## Effective electron mass and effective hole mass calculated for sheets that contain sulfur

FLEUR calculations at the LDA level were carried out for 8 sheets that contain sulfur, and the resulting effective electron mass and effective hole mass are tabulated below. All crystal structures had first been relaxed with PBE+D3(BJ) before the values were calculated.

```
crystal      form  electron mass (mₑ)  hole mass (mₑ)
PtS2     2 layers               0.356             0.5
SnS2     2 layers               0.377             0.4
WS2      4 layers               0.537             0.6
HfSeS    3 layers               0.370             0.2
HfS2     3 layers               0.417             0.2
MoS2     3 layers               0.636             0.8
ZrS2     2 layers               0.471             0.3
WSeS     4 layers               0.535             0.6
```

Of all entries, the effective electron mass is largest for MoS2 (0.636 mₑ) and smallest for PtS2 (0.356 mₑ). Where the effective electron mass is larger, the effective hole mass is, as a rule, larger too. An exception is formed by HfS2 and PtS2: the effective electron mass of HfS2 (0.417 mₑ) is larger than that of PtS2 (0.356 mₑ), yet its effective hole mass (0.2 mₑ) is smaller than that of PtS2 (0.5 mₑ).